In the table, 15 crystals of space group P4/mmm appear with their net spin moment per atom, density of states near the Fermi level, degree of spin polarisation near the Fermi level and Fermi velocity. Each value was calculated with r2SCAN in the unnamed code. The calculations started from structures that had been relaxed with PBEsol.

| crystal | net moment per atom (μB) | DOS within 0.2 eV of the Fermi level (states/eV per atom) | degree of spin polarisation (%) | mean Fermi velocity (×10⁵ m/s) |
|---|---|---|---|---|
| VZn2Ge | 0.4 | 0.55 | 46.74 | 4.22 |
| CoCuAg2 | 0.5 | 0.42 | 33.85 | 5.62 |
| Ta2CoRu | 0.5 | 0.55 | 12.51 | 3.83 |
| LaMnZn2 | 0.9 | 0.67 | 3.42 | 4.31 |
| FeNiAu2 | 1.0 | 0.86 | 70.84 | 3.06 |
| Fe2NiRu | 1.9 | 1.21 | 24.72 | 2.14 |
| In2CoNi | 0.3 | 0.42 | 19.93 | 6.12 |
| NiPd | 0.6 | 1.26 | 77.83 | 3.30 |
| In2CoCu | 0.2 | 0.34 | 27.69 | 6.47 |
| Co2RhW | 0.3 | 0.45 | 4.62 | 3.39 |
| Al2CoIr | 0.1 | 0.20 | 38.48 | 6.73 |
| FeCo3 | 2.0 | 0.68 | 65.08 | 4.31 |
| MnAl2Ir | 0.6 | 0.48 | 19.39 | 5.08 |
| CoPt | 1.2 | 0.74 | 60.42 | 4.59 |
| MnAl2Ni | 0.6 | 0.55 | 8.66 | 4.67 |

In this set, the net spin moment per atom ranged from 0.1 μB for Al2CoIr to 2.0 μB for FeCo3. On the whole, the net spin moment per atom was larger where the density of states near the Fermi level was higher. This did not hold for NiPd and FeCo3. Although the density of states near the Fermi level was higher for NiPd (1.26 states/eV per atom) than for FeCo3 (0.68 states/eV per atom), the net spin moment per atom of NiPd (0.6 μB) was smaller than that of FeCo3 (2.0 μB). Another departure appeared when VZn2Ge was compared with MnAl2Ir. Although VZn2Ge had a higher density of states near the Fermi level (0.55 states/eV per atom versus 0.48 states/eV per atom), the net spin moment per atom we obtained for it, 0.4 μB, was smaller than that of MnAl2Ir, which was 0.6 μB.